# Tabulated band gap and mean nearest-neighbour distance for films with (11-20) faces that contain oxygen

Calculated values of the band gap and mean nearest-neighbour distance are given below for 7 films with (11-20) faces that contain oxygen. They were obtained with r2SCAN, using the unnamed plane-wave code.

| crystal | crystal structure | film | band gap (eV) | mean nearest-neighbour distance (Å) |
|---|---|---|---|---|
| RuO3(11-20) | P6_322 | 7.1 Å | 0.00 | 1.7853 |
| AlBiO3(11-20) | R-3 | 5.0 Å | 3.24 | 1.8918 |
| YAlO3(11-20) | R-3c | 5.3 Å | 4.63 | 1.9102 |
| Y2ZnNiO6(11-20) | R-3 | 8.1 Å | 0.70 | 1.9405 |
| HfCdO3(11-20) | R3c | 5.5 Å | 2.52 | 2.0287 |
| ScInO3(11-20) | R-3 | 10.7 Å | 2.81 | 2.0502 |
| In2CO(11-20) | P3m1 | 5.6 Å | 0.00 | 2.1344 |

When the entries are compared, no systematic connection is found between the mean nearest-neighbour distance and the band gap. The values of the mean nearest-neighbour distance extend from 1.7853 Å, obtained for RuO3(11-20), up to 2.1344 Å, obtained for In2CO(11-20).